**Crystals that contain fluorine: formation energy, volume per atom and shear modulus**

The table below gives the formation energy, volume per atom and shear modulus of 18 crystals that contain fluorine, calculated with SevenNet-l3i5 in SevenNet. The mean atomic mass in the table is not a calculated result. It follows directly from the chemical formula.

| crystal | structure | mean atomic mass (u) | formation energy (eV/atom) | volume per atom (Å³) | shear modulus (GPa) |
|---|---|---|---|---|---|
| Lu2YF9 | P-3m1 | 50.8 | −4.154 | 14.3 | 45 |
| LuScF6 | P2/m | 41.7 | −4.020 | 13.2 | 42 |
| MgZnF4 | I4_1md | 27.6 | −2.963 | 11.8 | 41 |
| MgZnF4 | Cmmm | 27.6 | −2.961 | 11.8 | 40 |
| MgZn3F8 | Immm | 31.0 | −2.658 | 12.0 | 37 |
| LaLuF6 | P2/m | 53.5 | −4.127 | 15.9 | 31 |
| Y3AlF12 | Im-3m | 32.6 | −3.941 | 18.9 | 30 |
| BaCa2F6 | P-3m1 | 36.8 | −3.911 | 16.1 | 27 |
| Sr2Cu2SeSF2 | P4mm | 56.4 | −2.071 | 17.9 | 26 |
| Li4CuF5 | I4/mmm | 18.6 | −2.519 | 9.6 | 19 |
| Cs2CaHgF6 | Fm-3m | 62.0 | −2.763 | 19.9 | 17 |
| KPbF3 | cubic perovskite | 60.7 | −2.506 | 22.7 | 16 |
| Ba3SrCl4F4 | I4mm | 59.8 | −3.298 | 23.4 | 16 |
| CsBiF4 | R-3m | 69.6 | −2.614 | 20.4 | 16 |
| ScAgF4 | R-3m | 38.1 | −2.945 | 13.8 | 14 |
| KBiF4 | Cmmm | 54.0 | −2.593 | 21.2 | 11 |
| CsRbGeF6 | P3m1 | 45.0 | −2.800 | 18.9 | 8 |
| Cs4PtRuF12 | P-3m1 | 58.7 | −2.307 | 20.1 | 6 |

As a rule, the crystals with a larger volume per atom have a lower shear modulus, though the rule is not strict. Lu2YF9 and Li4CuF5 run against this: Lu2YF9 has the larger volume per atom (14.3 Å³ against 9.6 Å³), yet its shear modulus is higher (45 GPa against 19 GPa). Among the crystals that contain magnesium, of which there are 3, the shear modulus averages 39 GPa. The rest of the table averages 22 GPa.